# Band gap on the k-point mesh and maximum atomic spin moment of crystals of four elements

The table lists band gap on the k-point mesh and maximum atomic spin moment for 13 crystals of four elements, calculated with r2SCAN in VASP 6.6.1. Geometries come from an earlier relaxation with PBE+U. A gap below 0.1 eV counts as zero. The mean atomic mass is given by the formula rather than calculated. Such calculations cannot tell whether all of these crystals can be prepared. Some of them are known only on paper.

```json
[
  {"crystal": "CaMn3Ir4O12 (Im-3)", "gap on the k-point mesh (eV)": 0.00, "max. spin moment of an atom (μB)": 3.9, "mean atomic mass (u)": 58.3},
  {"crystal": "Sr2LaCo3O7 (P2)", "gap on the k-point mesh (eV)": 0.00, "max. spin moment of an atom (μB)": 2.5, "mean atomic mass (u)": 46.4},
  {"crystal": "BaCrInF7 (C2/c)", "gap on the k-point mesh (eV)": 1.32, "max. spin moment of an atom (μB)": 3.7, "mean atomic mass (u)": 43.7},
  {"crystal": "FeCuPdF6 (P4_2nm)", "gap on the k-point mesh (eV)": 0.00, "max. spin moment of an atom (μB)": 4.1, "mean atomic mass (u)": 37.8},
  {"crystal": "Cr9CuAg2O16 (P-4m2)", "gap on the k-point mesh (eV)": 0.00, "max. spin moment of an atom (μB)": 3.1, "mean atomic mass (u)": 35.8},
  {"crystal": "RbK7Co2O6 (C2/m)", "gap on the k-point mesh (eV)": 0.34, "max. spin moment of an atom (μB)": 2.5, "mean atomic mass (u)": 35.8},
  {"crystal": "RbK7Mn2O6 (C2/m)", "gap on the k-point mesh (eV)": 0.18, "max. spin moment of an atom (μB)": 4.2, "mean atomic mass (u)": 35.3},
  {"crystal": "VZn2SeO7 (P2_1)", "gap on the k-point mesh (eV)": 0.00, "max. spin moment of an atom (μB)": 0.3, "mean atomic mass (u)": 33.9},
  {"crystal": "NaCa2Co3O6 (Fmmm)", "gap on the k-point mesh (eV)": 0.72, "max. spin moment of an atom (μB)": 1.3, "mean atomic mass (u)": 31.3},
  {"crystal": "SrNiC2O6 (R-3m)", "gap on the k-point mesh (eV)": 2.68, "max. spin moment of an atom (μB)": 1.7, "mean atomic mass (u)": 26.6},
  {"crystal": "MnNiP2O8 (P2_1/m)", "gap on the k-point mesh (eV)": 0.47, "max. spin moment of an atom (μB)": 3.1, "mean atomic mass (u)": 25.3},
  {"crystal": "Ca2MnP2O9 (C2/c)", "gap on the k-point mesh (eV)": 0.82, "max. spin moment of an atom (μB)": 2.9, "mean atomic mass (u)": 24.4},
  {"crystal": "NaLiNiF4 (P4_122)", "gap on the k-point mesh (eV)": 3.33, "max. spin moment of an atom (μB)": 1.8, "mean atomic mass (u)": 23.5}
]
```

Crystals with a larger band gap on the k-point mesh tend to have a lower mean atomic mass. Not every pair fits. Although the band gap on the k-point mesh of BaCrInF7 is larger than that of VZn2SeO7 (1.32 eV, 0.00 eV), its mean atomic mass, 43.7 u, is higher than the 33.9 u of VZn2SeO7. Averaged over the 3 crystals that contain nickel, the band gap on the k-point mesh is 2.16 eV, against 0.34 eV for the rest.